All values of outward shift of the neighbours, defect formation energy and maximum shift of a host atom in the table refer to 12 point defects in crystals that contain phosphorus and were computed with UPET at the PET-OMat-S level.

```
crystal	crystal structure	defect	mean outward shift of neighbours (Å)	defect formation energy (eV)	max. shift of a host atom (Å)
Al5GaP6	P3m1	Al vacancy (site 5 of 5), cell of 35 atoms	-0.1	4.905	0.17
B3SbP2	P3m1	P vacancy (site 1 of 2), cell of 23 atoms	0.7	4.163	0.84
BP	wurtzite	P-on-B antisite, cell of 36 atoms	0.2	3.324	0.20
Al5AsP2N2	R3m	N vacancy (site 1 of 2), cell of 29 atoms	0.1	3.158	0.94
Na6AsPS8	P-4	Na vacancy (site 3 of 4), cell of 31 atoms	0.1	2.603	0.39
AlCuGe2P4	I-4	P-on-Al antisite, cell of 32 atoms	-0.1	2.401	0.10
PtP2	Pa-3	P vacancy, cell of 23 atoms	0.0	2.124	0.19
Al2SbP	R3m	Al-on-Sb antisite, cell of 28 atoms	-0.1	1.976	0.18
Hf2Si2PI	P4mm	Si-on-P antisite, cell of 24 atoms	0.1	1.448	0.09
Al2Ga3InP3N3	P31m	Ga-on-Al antisite, cell of 36 atoms	0.1	1.313	0.07
In4SbAsP2	Pm	Sb-on-As antisite, cell of 32 atoms	0.1	0.388	0.15
AlGaInP3	P3m1	Al-on-Ga antisite (site 1 of 2), cell of 36 atoms	0.0	-0.422	0.01
```

Of all entries, the Al vacancy in Al5GaP6 shows the highest defect formation energy, 4.905 eV, and the Al-on-Ga antisite in AlGaInP3 the lowest, -0.422 eV. In general, a higher defect formation energy goes along with a larger maximum shift of a host atom in this set. Not all pairs follow the trend. For the Al vacancy in Al5GaP6, the defect formation energy is higher than for the Na vacancy in Na6AsPS8 (4.905 eV against 2.603 eV), while the maximum shift of a host atom of the Al vacancy in Al5GaP6 (0.17 Å) is smaller than that of the Na vacancy in Na6AsPS8 (0.39 Å). A mean defect formation energy of 0.426 eV is found for the 3 crystals that contain indium, against 2.900 eV for the remaining crystals. The defects considered here are neutral, with energies given for atoms exchanged with the pure elements.